## Computed band gap and formation energy for crystals that contain antimony

This table brings together 9 crystals that contain antimony and reports their band gap and formation energy, which we compute with PBE+D3(BJ) in Quantum ESPRESSO 7.5. We derive the mean atomic mass from the formula rather than from the calculations.

| crystal | structure | mean atomic mass (u) | band gap (eV) | formation energy (eV/atom) |
|---|---|---|---|---|
| GaB5Sb2N4 | Amm2 | 35.28 | 0.0 | 0.2168 |
| AlB7Sb8 | P-6m2 | 67.30 | 0.0 | 0.9203 |
| Al3B3Sb2N4 | P3m1 | 34.41 | 0.0 | 0.0840 |
| Bi2Sb2Te5Se | Pm | 137.85 | 0.2 | -0.1955 |
| Bi4Sb4Te5Se6S | Pm | 123.34 | 0.3 | -0.2863 |
| Bi3SbTe3S3 | Pm | 122.77 | 0.4 | -0.3257 |
| CuSbBr2F2 | Pmn2_1 | 63.85 | 0.9 | -1.1510 |
| Sb2Se2S | Pnma | 86.70 | 0.9 | -0.2944 |
| Sb2S2IBr | Pmn2_1 | 85.74 | 1.7 | -0.5839 |

The 3 crystals that contain boron have a mean band gap of 0.0 eV, the others one of 0.7 eV. Crystals with a higher formation energy tend to have a smaller band gap. Sb2Se2S and Bi3SbTe3S3 run against this trend: Sb2Se2S has the higher formation energy (-0.2944 eV/atom against -0.3257 eV/atom), yet its band gap is larger, 0.9 eV against 0.4 eV.